Films with (100) faces compared by ionisation energy, minimum direct gap and electron affinity

The table below lists the ionisation energy, minimum direct gap and electron affinity of 13 films with (100) faces. I calculated all values with WC in SIESTA. The geometries were relaxed beforehand, using PBEsol.

```
crystal         crystal structure    film  ionisation energy (eV)  minimum direct gap (eV)  electron affinity (eV)
Al2O3(100)                   C2/m  11.5 Å                    7.06                     4.41                   2.768
GaPO4(100)                    I-4   9.9 Å                    8.47                     3.27                   5.197
SrHf2PbO6(100)              I-42m   8.6 Å                    5.56                     2.90                   2.654
MgSiO3(100)                  C2/m   5.2 Å                    6.39                     2.87                   3.555
Mg3Br4F2(100)              I4/mmm   3.9 Å                    6.63                     2.77                   3.853
MgTaNbO6(100)             P-42_1m   9.5 Å                    7.77                     2.75                   5.017
HfTiO4(100)                  C2/m  10.1 Å                    5.74                     2.54                   3.489
AlInO3(100)                  C2/m  12.6 Å                    6.75                     2.52                   4.284
ZnCd2SeS2(100)               Imm2   4.1 Å                    5.99                     2.50                   3.483
MgGeO3(100)                  C2/m  21.3 Å                    6.48                     1.96                   4.552
Ca4As2O(100)               I4/mmm   4.5 Å                    2.81                     1.67                   1.149
Al5As3P2(100)               I-4m2   7.9 Å                    5.35                     1.57                   4.246
BaCdAsF(100)               P4/nmm  10.9 Å                    3.44                     1.08                   2.467
```

The largest minimum direct gap in the table belongs to Al2O3(100), at 4.41 eV, and the smallest to BaCdAsF(100), at 1.08 eV. I see a general tendency for the minimum direct gap to be larger when the ionisation energy is higher. It is a tendency, not a law.

The rule does not hold for AlInO3(100) compared with SrHf2PbO6(100). Its ionisation energy is higher (6.75 eV versus 5.56 eV), but its minimum direct gap is smaller (2.52 eV versus 2.90 eV). A further case is MgGeO3(100) compared with HfTiO4(100). Here MgGeO3(100) has the higher ionisation energy (6.48 eV, against 5.74 eV for HfTiO4(100)), and still its minimum direct gap of 1.96 eV is smaller than the 2.54 eV I obtained for HfTiO4(100). Averaging the minimum direct gap gives 1.44 eV for the 3 crystals that contain arsenic and 2.85 eV for all the others.